Minimum direct gaps of crystals that contain sulfur

Here we look at 18 crystals that contain sulfur. The table shows their minimum direct gaps. We calculated these values with PBE0@PBE, using GPAW 26.7.0. The structures used here were not relaxed with the same method. They were relaxed beforehand with r2SCAN. One column is different from the others. The mean atomic mass comes from the formula, not from the calculations.

```
crystal          structure  mean atomic mass (u)  minimum direct gap (eV)
NaHSO4              P2_1/c                  17.2                      8.6
AlPS4                  I-4                  31.0                      4.6
Zn2BeSeS2             Imm2                  47.1                      4.4
InPS4                  I-4                  45.7                      4.4
Na2GeS3             Cmc2_1                  35.8                      4.3
K2S           antifluorite                  36.8                      4.2
ZnS                   P3m1                  48.7                      4.1
Li4Cd2GeSnS8            Pm                  43.8                      3.9
CaZn6CdS8            P-42m                  50.1                      3.7
CdZnS2               P-4m2                  60.5                      3.1
Zn5HgS6               P3m1                  60.0                      2.7
Bi5Sb3S12               Pm                  89.7                      2.6
ZnAg2SnS4              I-4                  66.0                      2.3
YAgTeS                Pmm2                  89.1                      2.0
Cd2HgS3               P3m1                  86.9                      2.0
La2HfS2N2            P-6m2                  78.3                      1.8
CdHgS2                 R3m                  94.3                      1.7
TlBiS2                R-3m                 119.4                      1.4
```

A pattern appears when we sort by mean atomic mass. As the mean atomic mass becomes higher, the minimum direct gap mostly becomes smaller. Some crystals may break the pattern. Not every crystal follows this trend. Compare Bi5Sb3S12 with La2HfS2N2. Bi5Sb3S12 has the higher mean atomic mass of the two, 89.7 u against 78.3 u. Yet its minimum direct gap is larger, 2.6 eV against 1.8 eV. Take the 3 crystals that contain mercury. Their minimum direct gap averages 2.1 eV. The other crystals average 3.7 eV. Let us start with the minimum direct gap. NaHSO4 has the largest minimum direct gap in the table, at 8.6 eV. TlBiS2 has the smallest, at 1.4 eV.